## Results for crystals that contain tin: maximum zone-centre phonon frequency without LO shift and mean nearest-neighbour distance

The following table holds maximum zone-centre phonon frequency without LO shift and mean nearest-neighbour distance of 14 crystals that contain tin, as computed with MACE-MPA-0 in MACE. The mean atomic mass follows from the formula of each crystal and is no output of the calculations.

| crystal | structure | max. phonon at Γ, no LO shift (cm⁻¹) | mean atomic mass (u) | mean nearest-neighbour distance (Å) |
|---|---|---|---|---|
| SnBiSbTe4 | I-4m2 | 104.85 | 137.12 | 3.092 |
| ScSi4Sn3 | Pm-3m | 254.79 | 64.18 | 2.798 |
| VCr2Sn | Ama2 | 233.90 | 68.41 | 2.408 |
| MgZnSiSnO6 | R3 | 660.36 | 33.25 | 1.887 |
| ZnSnP2 | I-42d | 324.05 | 61.51 | 2.443 |
| CuAgPtSn | F-43m | 149.73 | 121.30 | 2.800 |
| Cu2GeSnO4 | P-3m1 | 609.54 | 47.80 | 1.931 |
| CuAuSn | I4/mmm | 159.07 | 126.41 | 2.724 |
| Co4Ag5Sn3 | P3m1 | 198.39 | 94.27 | 2.658 |
| SnAs | rock salt | 89.62 | 96.82 | 2.880 |
| Mg4SiGeSn2O12 | R3 | 727.07 | 31.37 | 1.933 |
| GdSn3 | Cu3Au type | 122.77 | 128.34 | 3.340 |
| Ge2SnO6 | C222 | 905.87 | 40.00 | 1.773 |
| CuAuSn8 | C222 | 130.44 | 121.02 | 2.819 |

The maximum zone-centre phonon frequency without LO shift is highest for Ge2SnO6 (905.87 cm⁻¹) and lowest for SnAs (89.62 cm⁻¹). The maximum zone-centre phonon frequency without LO shift and the mean nearest-neighbour distance tend to move in opposite directions: a higher maximum zone-centre phonon frequency without LO shift usually comes with a smaller mean nearest-neighbour distance.

Not every pair follows the pattern. For ScSi4Sn3 and Co4Ag5Sn3, the maximum zone-centre phonon frequencies without LO shift are 254.79 cm⁻¹ and 198.39 cm⁻¹, so ScSi4Sn3 has the higher maximum zone-centre phonon frequency without LO shift, yet the mean nearest-neighbour distances are 2.798 Å and 2.658 Å, and the mean nearest-neighbour distance of ScSi4Sn3 is the larger one. The comparison of GdSn3 with SnAs yields a further exception. Here GdSn3 shows the higher maximum zone-centre phonon frequency without LO shift, 122.77 cm⁻¹ against 89.62 cm⁻¹ for SnAs, and still its mean nearest-neighbour distance is larger, namely 3.340 Å rather than 2.880 Å. The 4 crystals that contain oxygen have a mean maximum zone-centre phonon frequency without LO shift of 725.71 cm⁻¹. The others average 176.76 cm⁻¹.